**Crystals of space group P2_13 compared by band gaps**

Using VASP at the HSEsol level, we have calculated the band gaps of 6 crystals of space group P2_13, and the table below sets them side by side. The geometries entering these calculations come from a prior relaxation with r2SCAN. The mean atomic mass listed in the table follows from the formula of each crystal and does not depend on the calculations.

```
crystal  band gap (eV)  mean atomic mass (u)
CoAsS             1.68                 55.30
FeSi              1.45                 41.97
OsSi              1.16                109.16
RuSi              0.74                 64.58
CoSi              0.00                 43.51
RhSi              0.00                 65.50
```

Although the mean atomic mass of RuSi, 64.58 u, is close to that of RhSi, 65.50 u, the band gap of the two is clearly different: 0.74 eV against 0.00 eV. Setting the mean atomic mass beside the band gap, we see no recognizable trend in the values of this table.